The table lists the minimum optical phonon frequency, mean nearest-neighbour distance, maximum zone-centre phonon frequency without LO shift and Poisson's ratio of 10 crystals that contain arsenic, as calculated with PET-OMat-S in UPET.

| crystal | min. optical phonon at Γ (cm⁻¹) | mean nearest-neighbour distance (Å) | max. phonon at Γ, no LO shift (cm⁻¹) | Poisson's ratio |
|---|---|---|---|---|
| Cd2GePbAs4 (I-4) | 36.10 | 2.5734 | 231.41 | 0.3099 |
| GaInAsN (Pmc2_1) | 61.69 | 2.2031 | 532.35 | 0.3251 |
| Mg4As2Te (P-6m2) | -136.37 | 2.6047 | 412.45 | 0.3794 |
| Ga4SbAsP2 (Cm) | 50.67 | 2.4337 | 344.53 | 0.2337 |
| Al8SbAs7 (Pmm2) | 54.70 | 2.4928 | 375.69 | 0.2548 |
| Al2In4Sb3As3 (Cm) | 27.76 | 2.6614 | 311.22 | 0.2877 |
| GaB3SbAs3 (R3m) | 111.82 | 2.2038 | 632.33 | 0.2113 |
| Ga5Sb4As (Cm) | 49.67 | 2.6144 | 231.49 | 0.2350 |
| AlGa2As2P (I-4m2) | 78.76 | 2.4409 | 376.57 | 0.2431 |
| Al4Sb3As (R3m) | 27.53 | 2.6134 | 351.42 | 0.2603 |

Where the minimum optical phonon frequency is higher, the mean nearest-neighbour distance is, as a rule, smaller. This tendency is not followed by Al2In4Sb3As3 and Mg4As2Te. Although Al2In4Sb3As3 has the higher minimum optical phonon frequency (27.76 cm⁻¹ against -136.37 cm⁻¹), its mean nearest-neighbour distance is larger (2.6614 Å against 2.6047 Å). A negative entry in the phonon table stands for an imaginary frequency. The presence of an imaginary frequency shows that the structure is not stable in this form.